### Volume per atom and density of crystals that contain niobium

14 crystals that contain niobium were calculated with PBE in the unnamed plane-wave code. The table gives their volume per atom and density. The column of mean atomic mass was taken from the formulas, not computed.

```
crystal    structure  volume per atom (Å³)  density (g/cm³)  mean atomic mass (u)
NbCrC3         P-6m2                  9.95             6.04                  36.2
Nb2O5           C2/m                 14.35             4.39                  38.0
NbC2           Pn-3m                 16.96             3.82                  39.0
MgNb2O4         Cmcm                 10.65             6.11                  39.2
CaNb            R-3m                 23.70             4.66                  66.5
Nb3Si2         P-3m1                 17.95             6.20                  67.0
ZrNb3N         P-6m2                 19.35             6.59                  76.8
Nb5O          P6/mmm                 16.88             7.88                  80.1
ZrNbGe2         P6mm                 24.17             5.66                  82.3
Zr3NbTe2      P6/mmm                 37.79             4.55                 103.6
NbSb3     Cu3Au type                 24.07             7.90                 114.5
NbMo2Te6         R-3                 29.32             6.61                 116.7
Hf2NbF        I4/mmm                 19.80             9.83                 117.2
NbW2          P6/mmm                 17.19            14.83                 153.5
```

Of all entries, NbW2 reaches the highest density (14.83 g/cm³), while NbC2 has the lowest (3.82 g/cm³). Where the mean atomic mass is higher, the density is usually higher too. Zr3NbTe2 and MgNb2O4 go against this: Zr3NbTe2 has the higher mean atomic mass (103.6 u against 39.2 u), yet its density is lower, 4.55 g/cm³ against 6.11 g/cm³. Zr3NbTe2 is less dense than MgNb2O4 despite its heavier atoms, because each atom takes up more room: 37.79 Å³ compared with 10.65 Å³. With density equal to mean atomic mass over volume per atom, that fully accounts for the result. ZrNbGe2 and Nb3Si2 also go against the tendency. The mean atomic mass of ZrNbGe2 is higher, 82.3 u compared with 67.0 u, while the density of ZrNbGe2 is lower, 5.66 g/cm³ compared with 6.20 g/cm³ for Nb3Si2. Density is mean atomic mass divided by volume per atom. For ZrNbGe2 the atoms are heavier than for Nb3Si2, but the volume per atom is 24.17 Å³ against 17.95 Å³. The larger volume is why ZrNbGe2 ends up less dense. PBE usually gives volumes slightly larger than measured, and so densities slightly too low.